Calculations with LDA in VASP gave the surface energy, band gap and ionisation energy shown here. The table contains 10 films with (100) faces that contain phosphorus.

```
crystal	crystal structure	film	surface energy (J/m²)	band gap (eV)	ionisation energy (eV)
Al3AsP2(100)	Imm2	5.8 Å	1.1	0.305	5.7
In3AsP2(100)	Imm2	6.3 Å	0.8	0.384	5.3
Ga3SbAsP(100)	Imm2	4.0 Å	0.6	0.822	4.9
GaAlP2(100)	P-4m2	13.4 Å	1.0	0.825	5.6
In5SbAs2P2(100)	I-4m2	4.3 Å	0.6	1.044	5.0
GaIn2P3(100)	Imm2	8.0 Å	0.8	1.157	5.4
B3PN2(100)	Imm2	8.3 Å	1.3	1.523	6.2
Al2Ga2InP5(100)	Imm2	3.9 Å	0.8	1.595	5.6
Ga3AsP2(100)	I-4m2	3.9 Å	0.8	1.638	5.5
Al3As2P(100)	I-4m2	3.9 Å	0.8	1.898	5.9
```

The ionisation energy mostly rises with the surface energy. Crystals with a higher surface energy usually show a higher ionisation energy. GaAlP2(100) and Al3As2P(100) form an exception. The surface energy of GaAlP2(100) is 1.0 J/m², against 0.8 J/m² for Al3As2P(100). The ionisation energy of GaAlP2(100) is 5.6 eV, which is lower than the 5.9 eV of Al3As2P(100). Among these crystals, the ionisation energy is highest for B3PN2(100) (6.2 eV). It is lowest for Ga3SbAsP(100) (4.9 eV).